### Calculated net spin moments per atom of crystals of space group Pmn2_1

Calculations with HSE06 in the unnamed plane-wave code gave the net spin moments per atom listed here for 6 crystals of space group Pmn2_1. The structures had been relaxed beforehand with PBE. The mean atomic mass was derived from the formula rather than computed.

```
crystal    mean atomic mass (u)  net moment per atom (μB)
MgCoO2                     28.8                      0.75
VMnO4                      28.3                      0.67
GaCoAgO3                   47.4                      0.50
SrRu2PbO6                  59.3                      0.40
MgCuO2                     30.0                      0.25
TiVO4                      27.1                      0.17
```

At the top of the range in net spin moment per atom stood MgCoO2 with 0.75 μB, and at the bottom TiVO4 with 0.17 μB. Across the table, the net spin moment per atom gave no clear indication of the mean atomic mass.